Films that contain calcium: electron affinity and band gap

The electron affinity and band gap given here for 9 films that contain calcium are computed values. They come from PBE0@PBE calculations carried out with GPAW. The geometries used here come from an earlier relaxation with PBE.

```
crystal          crystal structure                     film  electron affinity (eV)  band gap (eV)
SrCaTeS(11-20)                 R3m                    6.6 Å                     2.1            2.8
CaCd2As2(11-20)              P-3m1                    8.9 Å                     3.4            1.5
Ca2HF3(010)                      –    8 Å, H at the surface                     1.1            5.5
Ca2PbF6(10-10)               P-3m1                    7.0 Å                     1.7            6.8
SrCa2Br2F4(110)                  –  10 Å, Br at the surface                     2.6            6.2
SrCa2Cl2F4(110)                  –  10 Å, Cl at the surface                     2.4            7.6
Ca2ClF3(010)                     –   8 Å, Cl at the surface                     2.4            5.9
Ca3BN3(110)                 P4/mmm                   12.6 Å                     1.5            2.4
CaCdF4(101)                 P4/mmm                    9.5 Å                     3.1            7.0
```

The electron affinity of CaCd2As2(11-20) is the largest in this set, at 3.4 eV. At the other end, Ca2HF3(010) has an electron affinity of 1.1 eV. Electron affinity and band gap show no clear relation in this table.